Calculated change in volume per atom and distance to the site's neighbours of antimony-doped crystals

Calculated values of change in volume per atom and distance to the site's neighbours are reported here for 13 antimony-doped crystals. They were obtained with the chgnet package at the CHGNet 0.3.0 level.

| crystal | crystal structure | defect | change in volume (%) | mean distance to neighbours (Å) |
|---|---|---|---|---|
| MgTe | wurtzite | Sb-doped, cell of 36 atoms | -0.1 | 2.736 |
| HfSn3O8 | C222 | Sb-doped, cell of 48 atoms | 0.2 | 2.036 |
| TiO2 | Imma | Sb-doped, +3% biaxial strain in the (100) plane, cell of 30 atoms | 1.3 | 2.011 |
| AgInTe2 | I-42d | Sb-doped, cell of 32 atoms | -0.5 | 2.774 |
| Cd2Hg3Te3Se2 | Cm | Sb-doped, cell of 30 atoms | 0.9 | 2.795 |
| CdP2 | Pna2_1 | Sb-doped, cell of 24 atoms | 2.8 | 2.567 |
| Si | Cmcm | Sb-doped, cell of 36 atoms | 1.4 | 2.637 |
| Ag2SO3 | P2_1/c | Sb-doped, cell of 48 atoms | 1.8 | 1.969 |
| Si11Sn | P-4m2 | Sb-doped, cell of 48 atoms | 0.2 | 2.650 |
| AlP | zinc blende | Sb-doped, cell of 54 atoms | 0.8 | 2.649 |
| K2PtCl4 | P4/mmm | Sb-doped, cell of 28 atoms | 2.0 | 2.615 |
| PbTe | rock salt | Sb-doped, cell of 32 atoms | -0.5 | 3.143 |
| CrF2 | P2_1/c | Sb-doped, −1.2% biaxial strain in the (100) plane, cell of 36 atoms | 4.6 | 2.199 |

The distance to the site's neighbours ranges from 1.969 Å for Sb-doped Ag2SO3 to 3.143 Å for Sb-doped PbTe. There is a general tendency for the change in volume per atom to decrease as the distance to the site's neighbours increases. A comparison of Sb-doped Si and Sb-doped HfSn3O8 runs against this tendency. Sb-doped Si has the larger distance to the site's neighbours of the two (2.637 Å against 2.036 Å), while its change in volume per atom (1.4 %) is larger than that of Sb-doped HfSn3O8 (0.2 %). A mean distance to the site's neighbours of 2.005 Å is found for the 3 crystals that contain oxygen, and a mean of 2.676 Å for all others.